The data set covers 8 crystals of two elements. Their effective electron mass, minimum direct gap and effective hole mass are computed values, from PBE+D3(BJ) calculations run in GPAW. The crystal structures had been relaxed beforehand with PBEsol, not with the method used for these calculations. Mean atomic masses are included for reference and are derived from the formulae, not from the calculations.

| crystal | structure | electron mass (mₑ) | mean atomic mass (u) | minimum direct gap (eV) | hole mass (mₑ) |
|---|---|---|---|---|---|
| CdSe | wurtzite | 0.1 | 96 | 0.65 | 0.19 |
| Al7Te10 | R32 | 0.8 | 86 | 1.49 | 2.58 |
| In2S3 | Cc | 0.2 | 65 | 1.65 | 0.63 |
| GaN | wurtzite | 0.2 | 42 | 2.05 | 0.41 |
| BeTe | wurtzite | 0.2 | 68 | 2.95 | 0.34 |
| BeTe | zinc blende | 0.3 | 68 | 3.83 | 0.27 |
| BeO | wurtzite | 0.5 | 13 | 7.56 | 0.90 |
| BN | zinc blende | 0.4 | 12 | 8.87 | 0.52 |

The values of effective hole mass span from 0.19 mₑ (CdSe) up to 2.58 mₑ (Al7Te10). As a rule, though not without exception, a larger effective hole mass is accompanied by a larger effective electron mass in this set. In2S3 and BeTe (zinc blende) go against this tendency. The effective hole mass of In2S3 is larger (0.63 mₑ compared with 0.27 mₑ), but its effective electron mass, at 0.2 mₑ, is smaller than the 0.3 mₑ of BeTe (zinc blende).